# Sheets that contain tellurium compared by work function, density of states near the Fermi level and layer spacing

The table lists 10 sheets that contain tellurium with their work function, density of states near the Fermi level and layer spacing. We calculate all values with rev-vdW-DF2 in Quantum ESPRESSO.

```
crystal	form	work function (eV)	DOS within 0.2 eV of the Fermi level (states/eV per atom)	layer spacing (Å)
CoTe2	turned 180°, Te over Te	5.1	0.63	6.0207
PtTe	parallel, Te over Pt	4.8	0.57	7.2144
TiTe2	2 layers	5.1	0.47	6.6076
TiMoTe4	2 layers	5.3	0.68	6.9350
HfTe2	2 layers	4.9	0.27	6.7153
TiPbTe3	2 layers	5.1	0.57	10.9815
In2GeTe4	2 layers	5.3	0.28	13.3180
CuTe	2 layers	4.7	0.37	7.1299
Ta2Te	2 layers	4.0	0.73	10.9519
Ti2PTe2	2 layers	5.1	0.47	9.6004
```

Compare the work function with the density of states near the Fermi level. No clear trend links them in this set. The mean work function is 5.1 eV for the 4 crystals that contain titanium and 4.8 eV for all others.